For 11 crystals that contain oxygen, we compute the formation energy and density of states near the Fermi level with MS-PBEl, using VASP 6.6.1, and collect the results in the table below.

```
crystal           structure  formation energy (eV/atom)  DOS within 0.2 eV of the Fermi level (states/eV per atom)
BaSc2SnO6            P4/mmm                     -2.2664                                                      0.711
SrReTeO6               P312                     -1.6065                                                      0.437
BaGa2SnO6            P4/mmm                     -1.4924                                                      0.360
AgPbBO4                 I-4                     -1.0655                                                      0.286
LaCuO3     cubic perovskite                     -1.9557                                                      0.222
CoNiO2                 R-3m                     -0.9518                                                      0.213
InWO4                  Cmmm                     -1.6424                                                      0.199
BaAl2SnO6            P4/mmm                     -2.1756                                                      0.180
LaAgO3     cubic perovskite                     -1.4800                                                      0.172
Ba2WMoO6              Fm-3m                     -2.3151                                                      0.170
LaAuO3     cubic perovskite                     -1.3434                                                      0.149
```

Of all the crystals here, BaSc2SnO6 shows the highest density of states near the Fermi level, at 0.711 states/eV per atom, while LaAuO3 shows the lowest density of states near the Fermi level, at 0.149 states/eV per atom. We find no clear connection between the formation energy and the density of states near the Fermi level of these crystals. The density of states near the Fermi level declines steadily through the series LaCuO3 0.222 states/eV per atom, LaAgO3 0.172 states/eV per atom, LaAuO3 0.149 states/eV per atom, in which one element moves down its group.